This table gives mean nearest-neighbour distance and density for 8 crystals that contain phosphorus. They were computed in VASP 6.6.1 at the PBEsol level. The mean atomic mass is not a calculated result but follows from the formula.

```
crystal            mean nearest-neighbour distance (Å)  mean atomic mass (u)  density (g/cm³)
BeSiP2 (R3m)                                      2.16                    25             2.50
GaInAsP (P222_1)                                  2.45                    73             5.03
AlIn3AsP3 (P1)                                    2.45                    67             4.54
Ga5InAs5P (P3m1)                                  2.45                    72             5.19
TaNbWP3 (Amm2)                                    2.48                    92            10.11
GaSb2P3 (Imm2)                                    2.50                    68             5.30
Cd3BiP (Cmme)                                     2.70                   115             7.43
KMg4As2P (P4/mmm)                                 2.76                    40             2.71
```

Across the table, the density tends to be higher in crystals whose mean atomic mass is higher. Compare GaInAsP and GaSb2P3: the mean atomic mass is 73 u for GaInAsP and 68 u for GaSb2P3, while the density is 5.03 g/cm³ and 5.30 g/cm³. So the crystal with the higher mean atomic mass here has the lower density.

GaInAsP has the heavier atoms yet is the less dense of the two. Its atoms take up more room, with a volume per atom of 23.9 Å³ against 21.2 Å³ for GaSb2P3. Since density is mean atomic mass divided by volume per atom, this larger volume accounts for the lower density. TaNbWP3 has the highest density, 10.11 g/cm³, while BeSiP2 has the lowest, 2.50 g/cm³. The calculations do not settle which of these crystals can actually be made. Some of them exist only on paper.